Here we give the ionisation energy, band gap and electron affinity for 14 films with (110) faces that contain tellurium. These are calculated values, obtained with PBE0@PBE in GPAW. Before these calculations, all structures were relaxed with a different method, PBEsol.

```
crystal           crystal structure                     film  ionisation energy (eV)  band gap (eV)  electron affinity (eV)
BaCdTe2(110)                      –  10 Å, Cd at the surface                   6.583           1.57                   5.010
MgCdTe2(110)                  I-42d                    6.9 Å                   6.324           3.31                   3.016
SiTe2(110)                    I-42d                   11.1 Å                   6.294           2.29                   4.007
ZnCdTe2(110)                  I-42d                    4.5 Å                   6.238           3.62                   2.622
In2TeS(110)                  Pmn2_1                    7.8 Å                   6.098           1.92                   4.179
ZnTe(110)               zinc blende                    8.6 Å                   6.070           3.45                   2.619
CdTe(110)               zinc blende                    6.9 Å                   6.057           2.94                   3.115
BaPbTe2(110)                      –  10 Å, Pb at the surface                   6.005           1.95                   4.058
PbTe(110)                 rock salt                   13.6 Å                   5.313           1.80                   3.515
BaSrTe2(110)                      –  10 Å, Sr at the surface                   5.223           3.12                   2.101
Ge2SnPb3Te6(110)                  –  10 Å, Ge at the surface                   5.027           1.34                   3.686
Pb3Te2Se(110)                I4/mmm                    9.5 Å                   4.985           1.72                   3.267
Pb3TeSe2(110)                I4/mmm                    6.2 Å                   4.898           2.06                   2.837
BaTe(110)                         –  10 Å, Ba at the surface                   4.898           2.98                   1.920
```

The largest band gap in the table, 3.62 eV, is found for ZnCdTe2(110). At the other end, Ge2SnPb3Te6(110) has the smallest band gap, 1.34 eV. On the whole, the larger the band gap, the smaller the electron affinity. Compare SiTe2(110) and Pb3Te2Se(110). The band gap of SiTe2(110) (2.29 eV) is larger than that of Pb3Te2Se(110) (1.72 eV), but the electron affinity of SiTe2(110) (4.007 eV) is larger than that of Pb3Te2Se(110) (3.267 eV). For the other crystals the mean band gap is 2.80 eV, whereas the 5 crystals that contain lead average 1.77 eV.